# Crystals of space group P3m1: calculated bulk modulus and volume per atom

Listed below are 11 crystals of space group P3m1 with their bulk modulus and volume per atom, all calculated with PBEsol in VASP.

```
crystal      bulk modulus (GPa)  volume per atom (Å³)
CaPb2SbP                  32.68                  29.7
GaInBi2                   38.39                  34.8
Al3Bi2As                  49.74                  28.8
Mg3CdSeS3                 56.30                  23.9
AlGa5BiAs5                63.03                  24.1
Al4Ga2SbAs5               65.50                  23.9
Al6As5P                   74.61                  22.5
AlGaInP3                  77.86                  21.9
Al5InP6                   82.91                  21.2
Al2GaBN4                 218.33                   9.6
TiTa3N2                  264.48                  12.9
```

Volume per atom and bulk modulus tend to move in opposite directions here: where the volume per atom is larger, the bulk modulus is usually lower. GaInBi2 and CaPb2SbP run against this tendency: GaInBi2 has the larger volume per atom of the two (34.8 Å³ against 29.7 Å³), yet its bulk modulus is higher (38.39 GPa against 32.68 GPa).